# Computed volume per atom and density for crystals that contain lanthanum

The table reports volume per atom and density for 20 crystals that contain lanthanum. These values were not measured but calculated, with PET-OMat-S in UPET 0.3.1. No calculation is required for the mean atomic mass, which is determined by the formula.

| crystal | structure | mean atomic mass (u) | volume per atom (Å³) | density (g/cm³) |
|---|---|---|---|---|
| LaBi2 | Cmce | 185.62 | 33.52 | 9.2 |
| LaIn | I4/mmm | 126.86 | 30.67 | 6.9 |
| La2AuPt3Si4 | Amm2 | 117.24 | 19.29 | 10.1 |
| La2Zn6SiPb3 | P-6m2 | 109.98 | 23.33 | 7.8 |
| LaCu2Sn2 | P4/nmm | 100.68 | 21.74 | 7.7 |
| LaRh2As2 | P4/nmm | 98.91 | 18.87 | 8.7 |
| LaSc | Pmma | 91.93 | 30.83 | 5.0 |
| LaCuGe | P6_3/mmc | 91.70 | 22.04 | 6.9 |
| LaGdNi4 | F-43m | 88.49 | 16.01 | 9.2 |
| LaNi2 | cubic Laves | 85.43 | 16.49 | 8.6 |
| LaGa5Co | P4/mmm | 78.07 | 18.95 | 6.8 |
| LaTiGa4 | P6/mmm | 77.61 | 19.62 | 6.6 |
| La4Ga2N5 | C2/m | 69.56 | 17.96 | 6.4 |
| LaTlCdMoO6 | F-43m | 64.76 | 14.36 | 7.5 |
| RbLaCl4 | R-3m | 61.03 | 32.60 | 3.1 |
| La2AlBiO6 | P4/mmm | 60.98 | 14.49 | 7.0 |
| LaB2 | I4/mmm | 53.51 | 19.07 | 4.7 |
| La2TiNiO6 | P4/mmm | 48.04 | 12.19 | 6.5 |
| LaYNb2O8 | P2 | 45.13 | 13.38 | 5.6 |
| La2Si2O7 | P2_1/m | 40.54 | 15.14 | 4.4 |

In most cases, the volume per atom is larger where the mean atomic mass is higher. The tendency does not hold for LaRh2As2 and RbLaCl4. With a mean atomic mass of 98.91 u, LaRh2As2 exceeds RbLaCl4 (61.03 u), but its volume per atom, 18.87 Å³, is smaller than that of RbLaCl4, 32.60 Å³. Values of the volume per atom range from 12.19 Å³ for La2TiNiO6 to 33.52 Å³ for LaBi2.